Computed values of Poisson's ratio, transverse speed of sound, Grüneisen parameter and density in crystals of three elements

The table lists Poisson's ratio, transverse speed of sound, Grüneisen parameter and density for 15 crystals of three elements. All values were calculated with PET-OMAD-S in UPET 0.3.1.

| crystal | Poisson's ratio | transverse speed of sound (km/s) | Grüneisen parameter at 300 K | density (g/cm³) |
|---|---|---|---|---|
| VFeSb (half-Heusler) | 0.374 | 2.32 | 1.903 | 8.103 |
| Ag2HgI4 (P-42m) | 0.330 | 0.91 | 0.393 | 6.008 |
| YScS2 (P4/mmm) | 0.297 | 3.26 | 1.626 | 4.358 |
| SiGe2Sn (P-4m2) | 0.294 | 2.42 | 0.524 | 4.921 |
| Al2InN3 (P3m1) | 0.290 | 4.15 | 0.746 | 4.830 |
| CsK3F4 (Pm-3m) | 0.283 | 2.11 | 1.574 | 3.195 |
| Al2SbAs (P3m1) | 0.280 | 2.70 | 0.468 | 4.016 |
| RbAuTe (P6_3/mmc) | 0.278 | 1.52 | 1.208 | 6.872 |
| LiCoSe2 (R-3m) | 0.272 | 2.34 | 1.670 | 5.746 |
| CaZn2As2 (P-3m1) | 0.262 | 2.60 | 1.508 | 5.232 |
| AlGa2As3 (P3m1) | 0.261 | 2.79 | 0.598 | 4.751 |
| ZnAl2Te4 (I-4) | 0.241 | 2.01 | 0.703 | 5.006 |
| Mg4SiSn (P4/mmm) | 0.240 | 3.16 | 1.494 | 2.908 |
| CaMg2Bi2 (P-3m1) | 0.225 | 2.04 | 1.459 | 5.714 |
| BPO4 (I-4) | 0.103 | 4.68 | 0.264 | 2.733 |

For VFeSb, the density is 8.103 g/cm³. No other crystal in the table reaches this value. At the other end, BPO4 has the lowest density, 2.733 g/cm³. Crystals with a higher density mostly have a lower transverse speed of sound. Al2InN3 and CsK3F4 are an example of an exception. Although the density of Al2InN3 is higher, at 4.830 g/cm³ against 3.195 g/cm³, its transverse speed of sound is higher, at 4.15 km/s against 2.11 km/s. Compare SiGe2Sn with Al2InN3. Their density values, 4.921 g/cm³ and 4.830 g/cm³, are nearly the same. Their transverse speed of sound values, 2.42 km/s and 4.15 km/s, are clearly different.